# Crystals of space group I-4m2 compared by isotopically pure lattice thermal conductivity at 300 K and volume per atom

We take 11 crystals of space group I-4m2 and compare their isotopically pure lattice thermal conductivity at 300 K and volume per atom, calculated with r2SCAN using the unnamed plane-wave code. Unlike the other columns, the mean atomic mass is fixed by the formula rather than calculated.

| crystal | lattice thermal conductivity at 300 K, single isotopes (W/(m K)) | volume per atom (Å³) | mean atomic mass (u) |
|---|---|---|---|
| MgHg4S5 | 1 | 25.316 | 99 |
| GaIn2Bi3 | 5 | 36.353 | 154 |
| Mg2Zn2CdSe5 | 8 | 25.304 | 69 |
| Ga3In2Sb5 | 13 | 31.319 | 105 |
| Ga5In3Sb8 | 14 | 31.243 | 104 |
| Ga3In2As5 | 18 | 24.961 | 81 |
| MgZn4O5 | 34 | 11.799 | 37 |
| Al3Ga2Sb5 | 38 | 29.231 | 83 |
| Ga3In2P5 | 48 | 22.354 | 59 |
| GaIn2N3 | 73 | 14.084 | 57 |
| Ga3In2N5 | 84 | 12.945 | 51 |

Looking at isotopically pure lattice thermal conductivity at 300 K, the range runs from 1 W/(m K) for MgHg4S5 up to 84 W/(m K) for Ga3In2N5. Mean atomic mass and isotopically pure lattice thermal conductivity at 300 K roughly move against each other: where the mean atomic mass is higher, the isotopically pure lattice thermal conductivity at 300 K is mostly lower. The trend fails for Ga3In2Sb5 and MgHg4S5. Ga3In2Sb5 leads in mean atomic mass, 105 u to 99 u, and yet its isotopically pure lattice thermal conductivity at 300 K of 13 W/(m K) is higher than the 1 W/(m K) of MgHg4S5. Ga5In3Sb8 and Mg2Zn2CdSe5 likewise go against the tendency. Although Ga5In3Sb8 has a higher mean atomic mass than Mg2Zn2CdSe5 (104 u and 69 u), the isotopically pure lattice thermal conductivity at 300 K of Ga5In3Sb8 is higher (14 W/(m K) and 8 W/(m K)).